Below are 8 films with (110) faces. Their work function and density of states near the Fermi level come from calculations with BLYP, run in SIESTA. These results rest on structures relaxed with PBE, which is another method than the one used here.

<table>
<tr><th>crystal</th><th>crystal structure</th><th>film</th><th>work function (eV)</th><th>DOS within 0.2 eV of the Fermi level (states/eV per atom)</th></tr>
<tr><td>CrCo2Si(110)</td><td>Heusler</td><td>6.0 Å</td><td>4.10</td><td>1.121</td></tr>
<tr><td>Fe2CoPd(110)</td><td>P4/mmm</td><td>7.8 Å</td><td>4.04</td><td>0.885</td></tr>
<tr><td>ScHfCo2(110)</td><td>Heusler</td><td>8.9 Å</td><td>3.10</td><td>0.714</td></tr>
<tr><td>Fe4Co(110)</td><td>I4/m</td><td>13.5 Å</td><td>3.34</td><td>0.691</td></tr>
<tr><td>Al4W(110)</td><td>I4/m</td><td>13.9 Å</td><td>3.41</td><td>0.575</td></tr>
<tr><td>Al3NiCuIr(110)</td><td>P4mm</td><td>4.2 Å</td><td>4.24</td><td>0.478</td></tr>
<tr><td>MnPtSb(110)</td><td>half-Heusler</td><td>11.0 Å</td><td>4.08</td><td>0.377</td></tr>
<tr><td>HfTaC2(110)</td><td>P4/mmm</td><td>6.8 Å</td><td>2.82</td><td>0.277</td></tr>
</table>

Knowing the density of states near the Fermi level of a crystal here tells us little about its work function. The two are not clearly related.